# Point defects in crystals that contain selenium: maximum atomic spin moment and density of states near the Fermi level

Listed below are the maximum atomic spin moment and density of states near the Fermi level of 6 point defects in crystals that contain selenium. All values were calculated with PBEsol using GPAW.

```
crystal,crystal structure,defect,max. spin moment of an atom (μB),DOS within 0.4 eV of the Fermi level (states/eV per atom)
MgCr5Se8,F-43m,"Cl-doped, cell of 28 atoms",3.5,0.286
Cu3AsSe4,I-42m,"Mn-doped, cell of 32 atoms",3.3,0.415
Cr2CuSe4,spinel,"Bi-doped, cell of 28 atoms",2.7,0.304
Cr2Se3,R-3,25% Co,2.6,0.564
FeSe,NiAs type,6.25% As,1.7,1.050
TaSe2,–,"V-doped, sheet, cell of 36 atoms",1.1,0.489
```

The maximum atomic spin moment mostly decreases as the density of states near the Fermi level increases. Mn-doped Cu3AsSe4 does not follow this tendency. Compared with Bi-doped Cr2CuSe4, it has the higher density of states near the Fermi level (0.415 states/eV per atom against 0.304 states/eV per atom), but the larger maximum atomic spin moment (3.3 μB against 2.7 μB). Crystals that contain chromium, 3 in number, have a mean maximum atomic spin moment of 2.9 μB. For the others the mean is 2.0 μB. A maximum atomic spin moment of 3.5 μB is calculated for Cl-doped MgCr5Se8, the largest value in the table. The smallest, 1.1 μB, belongs to V-doped TaSe2.